**Formation energy, density and mean nearest-neighbour distance of crystals of four elements**

The formation energy, density and mean nearest-neighbour distance given here for 10 crystals of four elements were obtained by calculation, with LDA as the method and SIESTA as the code. The mean atomic mass listed here is derived from the formula, not computed by the workflow.

```
crystal            mean atomic mass (u)  formation energy (eV/atom)  density (g/cm³)  mean nearest-neighbour distance (Å)
HfSnPbC (R3m)                     129.1                      0.2697            9.686                                2.325
Cu2ZnSnS4 (Aem2)                   54.9                     −0.4653            4.708                                2.273
Ti3V2MoN6 (Pmm2)                   35.5                     −1.8677            6.548                                2.053
Ir2RuWO8 (Cmm2)                    66.4                     −1.6160           10.529                                1.941
Mo2Te2SeS (P3m1)                   93.0                     −0.5287            7.298                                2.555
CdPbTeSe (R3m)                    131.5                     −0.4091            8.074                                2.925
Al3InB2N6 (Cm)                     25.1                     −1.1346            3.658                                1.659
Al2CuGeSe5 (P3m1)                  65.0                     −0.5300            5.518                                2.532
HfTa2WC4 (R3m)                     96.5                     −0.6390           14.810                                2.200
Al2Ga2SbN3 (Cm)                    44.6                     −0.6662            4.548                                1.976
```

Looking at the formation energy column, HfSnPbC stands at the top with 0.2697 eV/atom, whereas Ti3V2MoN6, at −1.8677 eV/atom, has the lowest formation energy of the table. Across the table, crystals with a larger mean nearest-neighbour distance mostly have a higher formation energy as well, although the link is not strict. One exception is Ti3V2MoN6 compared with Al3InB2N6. Although the mean nearest-neighbour distance of Ti3V2MoN6 is larger, at 2.053 Å against 1.659 Å, its formation energy of −1.8677 eV/atom is lower than the −1.1346 eV/atom of Al3InB2N6. The comparison of Ir2RuWO8 with Al2Ga2SbN3 shows that nearly equal mean nearest-neighbour distance (1.941 Å against 1.976 Å) can come with a clearly different formation energy (−1.6160 eV/atom against −0.6662 eV/atom). If the crystals that contain nitrogen are taken separately, their 3 values of formation energy average −1.2228 eV/atom, whereas the others average −0.5598 eV/atom.